# Crystals of space group I4/mmm, calculated Young's modulus and bulk modulus

The table below lists the Young's modulus and bulk modulus of 10 crystals of space group I4/mmm, calculated with MACE-MPA-0 in MACE.

| crystal | Young's modulus (GPa) | bulk modulus (GPa) |
|---|---|---|
| ZnCd2N2 | 70 | 104.39 |
| Sc2AlN3 | 344 | 205.16 |
| Cr4FeRu3N2 | 324 | 237.07 |
| MoSi2 | 424 | 247.71 |
| Ti2N2O | 106 | 148.30 |
| HfZn3 | 128 | 102.70 |
| FeCoNi4Pt6 | 227 | 213.87 |
| Mg3H2Cl4 | 37 | 24.68 |
| Cs2Cd2I5Br | 22 | 19.85 |
| MgCd2N2 | 63 | 95.52 |

Of the crystals in the table, MoSi2 had the highest bulk modulus (247.71 GPa) and Cs2Cd2I5Br the lowest bulk modulus (19.85 GPa). There was a general trend in the table for the Young's modulus to be higher when the bulk modulus was higher. The trend did not hold for ZnCd2N2 and HfZn3: ZnCd2N2 had the higher bulk modulus (104.39 GPa, against 102.70 GPa for HfZn3), but its Young's modulus, 70 GPa, was lower than that of HfZn3, 128 GPa.